## Calculated elastic constant C33, shear modulus and elastic constant C12 of crystals of three elements

For this exercise we computed the elastic constant C33, shear modulus and elastic constant C12 of 19 crystals of three elements with PBEsol, using GPAW, and collected the results in the following table. The mean atomic mass in the table is not a result of the calculations, since it follows directly from the chemical formula.

```
crystal	structure	C33 (GPa)	mean atomic mass (u)	shear modulus (GPa)	C12 (GPa)
Tl2BrCl	R-3m	26.2	131.03	7	14.71
HgCdSe2	P-4m2	62.5	117.74	15	33.15
AlW3C2	P6_3/mmc	399.7	100.42	109	170.99
CdPbS2	P4/mmm	143.2	95.93	31	65.99
SrPbO2	P4/mmm	188.2	81.70	48	75.97
In2AsN	P-4m2	103.9	79.64	27	62.74
Ga3InAs4	P-4m2	97.0	77.96	36	28.07
Zr2HfN3	I4/mmm	611.7	67.16	167	230.76
YAlAs2	P4/mmm	158.9	66.43	39	66.67
Co2IN	P-4m2	142.6	64.69	12	97.95
TiTaN2	P-3m1	716.0	64.21	216	145.73
Si6SnPb	R3m	128.2	61.80	40	47.13
ZnIn2S4	P-42m	57.8	60.47	23	34.66
ZrMo3N4	P-6m2	544.0	54.39	137	228.99
Si4GeSn	I-4m2	128.9	50.61	50	28.35
SiSnC2	P3m1	415.1	42.70	116	96.28
YPS4	I-4	35.7	41.35	17	14.93
CsAlF4	I-4m2	23.3	39.31	7	12.61
Li6SeS2	I4/mmm	79.0	20.53	30	18.17
```

- Grouping the crystals gives the following means for the shear modulus: 112 GPa for the 5 that contain nitrogen, and 41 GPa for the remainder.
- On the whole, the elastic constant C33 rises along with the shear modulus: where the shear modulus is higher, the elastic constant C33 is usually higher too.
- You can see an exception in Li6SeS2 and Co2IN: Li6SeS2 has the higher shear modulus of the two, 30 GPa compared with 12 GPa, and still its elastic constant C33 (79.0 GPa) is lower than that of Co2IN (142.6 GPa).